### Bulk modulus and volume per atom of crystals of space group Pmm2

We ran PET-OMat-S calculations in UPET 0.3.1 for 14 crystals of space group Pmm2. The table gives the resulting bulk modulus and volume per atom for each of them.

```
crystal          bulk modulus (GPa)  volume per atom (Å³)
Nb7MoN8                       326.4                 10.81
FeCoNi                        124.8                 11.06
MnFeNi5Ir                     172.9                 11.67
AlNi6Bi                       158.7                 12.61
MnFe2Ni3Pd2                   158.9                 12.74
CrRu6Mo                       272.9                 13.78
NiCu4Ag3                      122.2                 13.89
Ti2V3Mo3                      175.1                 15.07
ZrTaSiGe                      136.5                 17.60
Zn3Pt3Sn2                      91.1                 17.73
Zr2Hf4Ni3Pt3Ge6               138.7                 18.28
Al8SbAs7                       64.5                 24.33
GaInBiAs                       39.6                 31.58
GaIn3Sb3As                     40.7                 33.11
```

Of all crystals here, GaInBiAs comes out with the lowest bulk modulus, 39.6 GPa. At the other end is Nb7MoN8, with 326.4 GPa. In most cases, the crystal with the larger volume per atom has the lower bulk modulus. An exception: Ti2V3Mo3 has a volume per atom of 15.07 Å³ and FeCoNi one of 11.06 Å³, so the volume per atom of Ti2V3Mo3 is larger. Even so, the bulk modulus of Ti2V3Mo3 (175.1 GPa) is higher than that of FeCoNi (124.8 GPa). The mean bulk modulus is 258.1 GPa for the 3 crystals that contain molybdenum and 113.5 GPa for all others.